Calculated density and volume per atom are given below for 17 crystals that contain hafnium. All values were obtained with SevenNet-l3i5 using SevenNet.

```
crystal             density (g/cm³)  volume per atom (Å³)
BaSrZrHfO6 (F-43m)            6.622                 14.81
HfSiO4 (C2)                   3.659                 20.47
HfTi2GeO8 (P3)                2.623                 25.05
Zr3HfSe8 (I-42m)              6.178                 24.28
Zr2HfGeO8 (Amm2)              6.775                 11.47
ZrHfO4 (P2_12_12)             7.271                 12.70
ZrHfTi2Si4 (Pm)               6.057                 16.37
Hf3SnO8 (Immm)                8.513                 12.71
HfTiO4 (Cmmm)                 6.864                 11.71
HfVSi4 (Amm2)                 6.409                 14.76
Hf3NbO8 (Pmm2)                9.254                 11.31
ZrHf2O6 (C222)                3.940                 25.49
KHf2FeO6 (Amm2)               6.486                 14.03
Zr2HfTiN2 (Amm2)              7.957                 15.19
HfTa2Si6 (C222)               8.654                 15.11
ZrHfN2 (Cm)                  10.325                 11.97
Zr5HfTi4Si6 (Amm2)            5.881                 17.55
```

The density and the volume per atom tend to move in opposite directions across the table. Compare HfTa2Si6 and Zr2HfGeO8: the volume per atom is larger for HfTa2Si6 (15.11 Å³ as opposed to 11.47 Å³), yet the density of HfTa2Si6 is higher, at 8.654 g/cm³ against 6.775 g/cm³.

Although HfTa2Si6 has the larger volume per atom, it is the denser of the two, because its atoms are heavier on average (78.77 u against 46.80 u for Zr2HfGeO8). Density is mean atomic mass divided by volume per atom, so the heavier atoms more than make up for the extra room. Comparing Zr2HfTiN2 with KHf2FeO6 gives a further exception. Although the volume per atom is larger for Zr2HfTiN2 (15.19 Å³) than for KHf2FeO6 (14.03 Å³), the density of Zr2HfTiN2 (7.957 g/cm³) is higher than that of KHf2FeO6 (6.486 g/cm³). Density is mean atomic mass over volume per atom. For Zr2HfTiN2 the mass is 72.80 u and for KHf2FeO6 it is 54.79 u, and this difference outweighs the larger volume per atom of Zr2HfTiN2, which is why Zr2HfTiN2 is the denser of the pair. Of the crystals listed, ZrHfN2 has the highest density (10.325 g/cm³) and HfTi2GeO8 the lowest (2.623 g/cm³).